Gallium vacancies: outward shift of the neighbours and defect formation energy

This table holds calculated outward shift of the neighbours and defect formation energy for 8 gallium vacancies. The calculations used r2SCAN+D3(BJ) as implemented in VASP.

| crystal | crystal structure | defect | mean outward shift of neighbours (Å) | defect formation energy (eV) |
|---|---|---|---|---|
| Ga4Te3Se | P3m1 | Ga vacancy (site 2 of 4), cell of 31 atoms | −0.52 | 2.20 |
| Ga3InTe2S2 | P3m1 | Ga vacancy (site 2 of 3), cell of 31 atoms | −0.31 | 2.44 |
| Ga8Te2Se3S3 | P1 | Ga vacancy (site 5 of 8), cell of 31 atoms | −0.24 | 2.50 |
| GaInSe2 | P-3m1 | Ga vacancy, cell of 31 atoms | −0.54 | 2.55 |
| NbGaSe2S2 | Pm | Ga vacancy, cell of 23 atoms | −0.17 | 2.56 |
| Ga4Se3S | P3m1 | Ga vacancy (site 4 of 4), cell of 31 atoms | −0.45 | 2.88 |
| GaInS2 | P6_3mc | Ga vacancy, cell of 31 atoms | −0.53 | 2.89 |
| Ga3InS4 | P3m1 | Ga vacancy (site 2 of 3), cell of 31 atoms | 0.00 | 3.66 |

In this set, the defect formation energy is no guide to the outward shift of the neighbours. Of the listed crystals, 3 contain tellurium. Their mean defect formation energy is 2.38 eV, against 2.91 eV for the remainder.

The defect formation energy of the Ga vacancy in Ga8Te2Se3S3 and of the Ga vacancy in GaInSe2 is almost equal, 2.50 eV against 2.55 eV. The outward shift of the neighbours is not: −0.24 Å against −0.54 Å. The Ga vacancy in Ga4Te3Se sits at the bottom in defect formation energy with 2.20 eV. The Ga vacancy in Ga3InS4 sits at the top with 3.66 eV. The defects considered are neutral, and atoms are exchanged with the pure elements.